Summary of band gap and electron affinity for sheets that contain tin

Listed below are 8 sheets that contain tin together with their band gap and electron affinity. These values were obtained from rVV10 calculations in VASP 6.6.1.

| crystal | form | band gap (eV) | electron affinity (eV) |
|---|---|---|---|
| GeSnI2Br2 | 3 layers | 1.6 | 4.45 |
| SnSb2Te4 | parallel, Te over Te | 0.5 | 4.49 |
| GeSnF4 | single layer | 3.9 | 2.57 |
| SnS2 | single layer | 1.4 | 5.48 |
| SnS | single layer | 1.5 | 3.24 |
| GeSnSb4Se8 | 2 layers | 0.2 | 5.08 |
| PtSnSe4 | 4 layers | 0.3 | 5.07 |
| SnO | 3 layers | 1.8 | 3.34 |

A tendency is apparent: where the electron affinity is larger, the band gap is usually smaller. The tendency is not followed by SnS2 and PtSnSe4. Here SnS2 has the larger electron affinity, 5.48 eV compared with 5.07 eV, while its band gap of 1.4 eV is larger than the value of 0.3 eV for PtSnSe4. The electron affinity ranges from 2.57 eV for GeSnF4 to 5.48 eV for SnS2.